This table holds calculated mean nearest-neighbour distance and density of 12 crystals that contain lithium. Method: PET-OMat-S, program: UPET. The mean atomic mass follows directly from the composition and was not calculated.

```
crystal           structure  mean nearest-neighbour distance (Å)  mean atomic mass (u)  density (g/cm³)
LiC                I4_1/acd                                 1.73                     9              1.3
LiSi                   Immm                                 2.40                    18              1.5
Li6LaSc                R-3m                                 2.93                    28              2.0
Li2Al3Ga               Pmmm                                 2.58                    27              2.6
Li4ZrTiSi2O10          P4mm                                 1.78                    21              3.3
Li2ICl                 R-3m                                 2.76                    44              3.3
LiMgCd         half-Heusler                                 2.83                    48              3.4
LiCuH2                I-42d                                 1.72                    18              3.5
LiCuO                I4/mmm                                 1.90                    29              4.1
LiAgSnSbAs             Pmm2                                 2.72                    86              5.5
Li2NbBiO6                R3                                 1.99                    41              5.9
Li2AgBi             Heusler                                 2.92                    83              7.1
```

Mean nearest-neighbour distance ranges from 1.72 Å for LiCuH2 to 2.93 Å for Li6LaSc. The mean nearest-neighbour distance and the mean atomic mass tend to rise together: a larger mean nearest-neighbour distance mostly comes with a higher mean atomic mass. Li6LaSc does not fit this trend. Its mean nearest-neighbour distance is larger than that of LiAgSnSbAs (2.93 Å against 2.72 Å), yet its mean atomic mass is lower (28 u against 86 u).